# Crystals that contain titanium: formation energy, mean nearest-neighbour distance and density

The workflow computed formation energy, mean nearest-neighbour distance and density for 12 crystals that contain titanium. It used r2SCAN as the method and VASP as the program. The results are collected in the following table. The mean atomic mass is fixed by the composition. The calculations play no part in it. The results say nothing about whether every crystal can be made. Some of these crystals exist only on paper.

| crystal | structure | formation energy (eV/atom) | mean atomic mass (u) | mean nearest-neighbour distance (Å) | density (g/cm³) |
|---|---|---|---|---|---|
| SrTi2B2O7 | R32 | -2.874 | 26.4 | 1.5855 | 2.8 |
| TiAl | Pnma | -0.426 | 37.4 | 2.7268 | 3.9 |
| HfTi3S8 | C2/m | -1.469 | 48.2 | 2.3957 | 4.0 |
| ZrHfTi2Si8 | Pm | -0.555 | 49.2 | 2.5226 | 5.3 |
| Ti4MoC2N3 | R3m | -1.348 | 35.3 | 2.1204 | 6.0 |
| ZrHfTiSiSe8 | I-4 | -0.993 | 81.5 | 2.4427 | 6.0 |
| TiAl3Co3Mo | R-3m | -0.215 | 50.2 | 2.6132 | 6.2 |
| TiCr2 | P6_3/mmc | 0.098 | 50.6 | 2.5132 | 6.4 |
| HfTi2TaO8 | Pmmm | -3.350 | 48.6 | 1.9988 | 7.1 |
| TiMo2N3 | P-6m2 | -0.948 | 47.0 | 2.1515 | 7.8 |
| TiNb7 | P2/m | 0.004 | 87.3 | 2.8029 | 8.1 |
| Hf3TiAl2C2 | P-6m2 | -0.801 | 82.7 | 2.3982 | 8.6 |

The mean nearest-neighbour distance is largest for TiNb7 (2.8029 Å) and smallest for SrTi2B2O7 (1.5855 Å). Sorting by formation energy gives a rough picture of the mean nearest-neighbour distance. Crystals with a higher formation energy mostly also have a larger mean nearest-neighbour distance. TiCr2 and TiAl are an example of an exception. Although the formation energy of TiCr2 is higher, at 0.098 eV/atom against -0.426 eV/atom, its mean nearest-neighbour distance is smaller, at 2.5132 Å against 2.7268 Å.